Bulk modulus and Debye temperature for a set of crystals of space group Fm-3m

The bulk modulus and Debye temperature given below were computed for 7 crystals of space group Fm-3m at the MACE-MPA-0 level, with MACE used for all runs.

| crystal | bulk modulus (GPa) | elastic Debye temperature (K) |
|---|---|---|
| Fe2Co21B6 | 226.7 | 566.40 |
| Ta3Nb | 185.6 | 182.18 |
| SrNb2PbO6 | 170.8 | 398.56 |
| Ba2AlOsO6 | 154.9 | 443.03 |
| Ba2GaOsO6 | 133.3 | 398.88 |
| Ba2InOsO6 | 131.7 | 395.99 |
| Ca2FeH6 | 69.7 | 653.96 |

- The lowest bulk modulus is obtained for Ca2FeH6 (69.7 GPa) and the highest bulk modulus for Fe2Co21B6 (226.7 GPa).
- Within this table, bulk modulus cannot be predicted from Debye temperature in any evident way.
- The series Ba2AlOsO6 154.9 GPa, Ba2GaOsO6 133.3 GPa, Ba2InOsO6 131.7 GPa differs only in one element, taken from successive rows of the same group. The bulk modulus falls steadily along it.